# A table of work function and density of states near the Fermi level for films that contain aluminium

Here, 12 films that contain aluminium are listed with their work function and density of states near the Fermi level. Each value was computed with LDA in CP2K. The crystal structures had been relaxed with PBEsol before these calculations.

| crystal | crystal structure | film | work function (eV) | DOS within 0.2 eV of the Fermi level (states/eV per atom) |
|---|---|---|---|---|
| YAl2Ge2(11-20) | P-3m1 | 4.2 Å | 4.0 | 0.474 |
| Al4Co3(010) | Cm | 4.1 Å | 4.2 | 1.329 |
| AlNi(110) | CsCl type | 6.1 Å | 4.8 | 0.532 |
| Al6Cu(100) | C2/m | 16.8 Å | 4.3 | 0.404 |
| Al2Cu(100) | C2/m | 15.9 Å | 4.3 | 0.383 |
| Al3InAs4(100) | I4/mmm | 13.4 Å | 4.7 | 0.533 |
| Al3Cu2(101) | I4/mmm | 8.2 Å | 4.5 | 0.379 |
| Mg4AlSb(11-20) | R-3m | 7.0 Å | 4.1 | 0.444 |
| Ti4Al2CN(10-10) | P-3m1 | 10.4 Å | 3.7 | 0.716 |
| ZnAl3C3(11-20) | R3m | 5.1 Å | 4.3 | 0.167 |
| ZnAl4Ni(100) | I422 | 12.1 Å | 4.3 | 0.442 |
| MnAlCdCu(110) | P4mm | 4.0 Å | 4.5 | 0.793 |

There is no obvious pattern linking the work function to the density of states near the Fermi level in these data. Of all crystals in the table, Al4Co3(010) has the highest density of states near the Fermi level, at 1.329 states/eV per atom. ZnAl3C3(11-20) has the lowest density of states near the Fermi level, at 0.167 states/eV per atom.